### Computed values of volume per atom and formation energy, crystals of three elements

The table below lists 12 crystals of three elements with their volume per atom and formation energy. All values were calculated with SevenNet-l3i5 in SevenNet.

| crystal | volume per atom (Å³) | formation energy (eV/atom) |
|---|---|---|
| LiBiO3 (R-3c) | 12.58 | -1.1839 |
| ZrSi3O8 (P3m1) | 20.29 | -2.8205 |
| K2CaF4 (I4/mmm) | 19.31 | -3.2733 |
| ThCr2B6 (Immm) | 9.49 | -0.6274 |
| SrSnO3 (Pnma) | 13.78 | -2.2199 |
| PbClF (P6_3/mmc) | 21.90 | -1.7741 |
| CaTiO3 (R3m) | 11.97 | -3.0924 |
| PbSO3 (P2_1/m) | 15.56 | -1.3015 |
| La4BiSb (Cmmm) | 33.77 | -0.8405 |
| AlGa3Sb4 (P-43m) | 29.70 | -0.1407 |
| TiNbAl2 (Amm2) | 16.56 | -0.3840 |
| ScGa3O6 (R3) | 10.54 | -2.2248 |

The volume per atom does not follow the formation energy in any clear way in this set. Averaged over the 6 crystals that contain oxygen, the volume per atom is 14.12 Å³. For the remaining crystals the mean is 21.79 Å³.